## Crystals that contain silicon: formation energy and volume per atom

Listed below are 8 crystals that contain silicon with their formation energy and volume per atom, as calculated with PBE in VASP. The mean atomic mass came from the formula alone and needed no calculation.

| crystal | formation energy (eV/atom) | volume per atom (Å³) | mean atomic mass (u) |
|---|---|---|---|
| Co3Ni5Si8 (Pm) | -0.525 | 12.0 | 43.4 |
| PrCr4Fe6Si2 (C2/m) | -0.074 | 13.1 | 56.9 |
| Ti2VNiSi4 (Pm) | -0.460 | 13.9 | 39.7 |
| V9SiGe2 (P-4m2) | -0.377 | 13.3 | 52.7 |
| Hf2TiWSi8 (C222) | -0.442 | 15.0 | 67.8 |
| Ni2PdRuSi8 (P4/mmm) | -0.329 | 14.5 | 45.8 |
| Sm3Co2Si3 (Cmcm) | -0.662 | 19.3 | 81.7 |
| Ho3Ni2PtSi3 (P-62m) | -0.825 | 17.3 | 99.1 |

The largest volume per atom was calculated for Sm3Co2Si3, at 19.3 Å³, and the smallest volume per atom for Co3Ni5Si8, at 12.0 Å³. The crystals with the higher mean atomic mass generally also had the larger volume per atom. Compared with Ti2VNiSi4, PrCr4Fe6Si2 had a higher mean atomic mass, 56.9 u against 39.7 u, but a smaller volume per atom, 13.1 Å³ against 13.9 Å³, contrary to the tendency.